I calculated the maximum atomic spin moment, distance to the site's neighbours, change in volume per atom and gap between filled and empty levels of 9 point defects in crystals that contain lithium with HSE06, using the unnamed code, and the values are collected in the table below.

```
crystal       crystal structure                      defect  max. spin moment of an atom (μB)  mean distance to neighbours (Å)  change in volume (%)  gap between filled and empty levels (eV)
LiLa2FeO6                   R-3                     8.33% S                              2.84                           2.2825                   8.5                                     1.500
Li7TaO6                      R3  Zn-doped, cell of 28 atoms                              0.11                           2.1576                   4.9                                     1.384
LiC2O2                     C2/m   P-doped, cell of 50 atoms                              0.12                           1.5126                   3.5                                     1.876
LiH3C3N3ClO3                R3m   S-doped, cell of 56 atoms                              0.52                           2.0972                   1.9                                     2.015
Li2O                       Pnma  Ni-doped, cell of 48 atoms                              0.95                           2.1694                   1.1                                     4.242
LiTaO3                      R3c  Zn-doped, cell of 40 atoms                              0.82                           2.0721                   1.0                                     2.170
LiO                    P6_3/mmc  Co-doped, cell of 72 atoms                              1.93                           2.1686                   0.5                                     2.380
LiRuBi2O6                P2_1/c  Sn-doped, cell of 40 atoms                              1.71                           2.3471                   0.0                                     1.344
LiNbO3                      R3c                    12.5% Si                              0.43                           1.8094                  −0.4                                     1.034
```

There is a loose tendency for crystals with a larger maximum atomic spin moment to have a larger distance to the site's neighbours too. An exception I noticed is Zn-doped LiTaO3: its maximum atomic spin moment of 0.82 μB is above the 0.11 μB of Zn-doped Li7TaO6, but its distance to the site's neighbours, 2.0721 Å, is smaller than the 2.1576 Å I get for Zn-doped Li7TaO6. The spread in maximum atomic spin moment is set by LiLa2FeO6 with 8.33% S, at 2.84 μB, and Zn-doped Li7TaO6, at 0.11 μB.